Values of Fermi velocities for 8 crystals of two elements are given below. They were calculated with FLEUR at the LDA level. The crystal structures were relaxed beforehand with PBE. The atomic mass column is taken from the formula. It was not calculated.

| crystal | mean atomic mass (u) | mean Fermi velocity (×10⁵ m/s) |
|---|---|---|
| Al2Cd (I4/mmm) | 55.5 | 13.408 |
| SiGe (NiAs type) | 50.4 | 11.596 |
| TlBi2 (P6/mmm) | 207.4 | 10.115 |
| NbW2 (Fmmm) | 153.5 | 7.859 |
| GaRu (CsCl type) | 85.4 | 4.701 |
| AlIr (CsCl type) | 109.6 | 4.241 |
| TiTa (Cmmm) | 114.4 | 3.447 |
| RuSi (NiAs type) | 64.6 | 2.379 |

In this table the Fermi velocity and the mean atomic mass show no clear relation. Al2Cd has the highest Fermi velocity in the table, at 13.408 ×10⁵ m/s. RuSi has the lowest, at 2.379 ×10⁵ m/s.